The table below lists the mean nearest-neighbour distance, density of states near the Fermi level and work function of 10 films that contain tantalum, calculated with PBEsol in GPAW.

\begin{tabular}{lrrrrr}
\hline
crystal & crystal structure & film & mean nearest-neighbour distance (Å) & DOS within 0.2 eV of the Fermi level (states/eV per atom) & work function (eV) \\
\hline
HfTaNbC3(010) & Imm2 & 6.7 Å & 2.18 & 0.2 & 3.383 \\
TaNbN2(100) & Imm2 & 7.3 Å & 2.13 & 0.5 & 4.299 \\
TaP(11-20) & WC type & 6.6 Å & 2.46 & 0.5 & 4.240 \\
TaNbMoP3(10-10) & – & 10 Å, Mo at the surface & 2.45 & 0.6 & 4.537 \\
Ta9Ga4Pb2(100) & – & 10 Å, Pb at the surface & 2.65 & 0.6 & 4.180 \\
TaW2Si4Ge2(010) & Cm & 9.2 Å & 2.57 & 0.7 & 4.374 \\
TaMoSi2Ge2(100) & C2/m & 4.1 Å & 2.54 & 0.8 & 4.462 \\
Ta2GeTe(010) & Imm2 & 3.6 Å & 2.60 & 1.0 & 4.546 \\
Ta2Mo(110) & – & 14 Å, Mo at the surface & 2.70 & 1.2 & 4.525 \\
TaWMo(110) & I4mm & 4.5 Å & 2.57 & 1.3 & 4.601 \\
\hline
\end{tabular}

As a rule, though with exceptions, a crystal whose density of states near the Fermi level is higher also has a larger mean nearest-neighbour distance. Among the crystals that break the pattern are TaMoSi2Ge2(100) and Ta9Ga4Pb2(100), where a higher density of states near the Fermi level for TaMoSi2Ge2(100) (0.8 states/eV per atom against 0.6 states/eV per atom) goes with a smaller mean nearest-neighbour distance (2.54 Å against 2.65 Å). At 2.70 Å, the mean nearest-neighbour distance of Ta2Mo(110) is the largest listed, whereas that of TaNbN2(100), at 2.13 Å, is the smallest.